## A table of maximum atomic spin moment, degree of spin polarisation near the Fermi level, density of states near the Fermi level and Fermi velocity for crystals of three elements

This table gives calculated maximum atomic spin moment, degree of spin polarisation near the Fermi level, density of states near the Fermi level and Fermi velocity for 9 crystals of three elements. The calculations used LAK and were run in VASP. The structures come from an earlier relaxation with PBE.

| crystal | structure | max. spin moment of an atom (μB) | degree of spin polarisation (%) | DOS within 0.2 eV of the Fermi level (states/eV per atom) | mean Fermi velocity (×10⁵ m/s) |
|---|---|---|---|---|---|
| MnCoPd2 | Pmmm | 4.024 | 63 | 0.64 | 3.97 |
| MnRh2Ge | Heusler | 3.929 | 86 | 0.26 | 6.46 |
| CrAuTe2 | P-3m1 | 3.558 | 35 | 0.32 | 5.35 |
| FeNiPt | Imm2 | 3.294 | 54 | 0.57 | 4.45 |
| Fe2CoCu | P2/m | 2.950 | 63 | 0.63 | 3.89 |
| MnFe2Ge | Heusler | 2.701 | 52 | 1.03 | 2.80 |
| CoNi2Pd | F-43m | 2.197 | 73 | 0.81 | 3.69 |
| CoBC | P-6m2 | 1.917 | 85 | 0.38 | 2.99 |
| Al2CoCu | P4/mmm | 0.937 | 30 | 0.35 | 5.84 |

Of all entries, MnFe2Ge has the highest density of states near the Fermi level (1.03 states/eV per atom) and MnRh2Ge the lowest density of states near the Fermi level (0.26 states/eV per atom). Crystals with a higher density of states near the Fermi level tend to have a lower Fermi velocity. MnCoPd2 and CoBC go against this. MnCoPd2 has the higher density of states near the Fermi level (0.64 states/eV per atom against 0.38 states/eV per atom), yet its Fermi velocity is higher (3.97 ×10⁵ m/s against 2.99 ×10⁵ m/s). Averaged over the 3 crystals that contain iron, the density of states near the Fermi level is 0.74 states/eV per atom. For the others it is 0.46 states/eV per atom.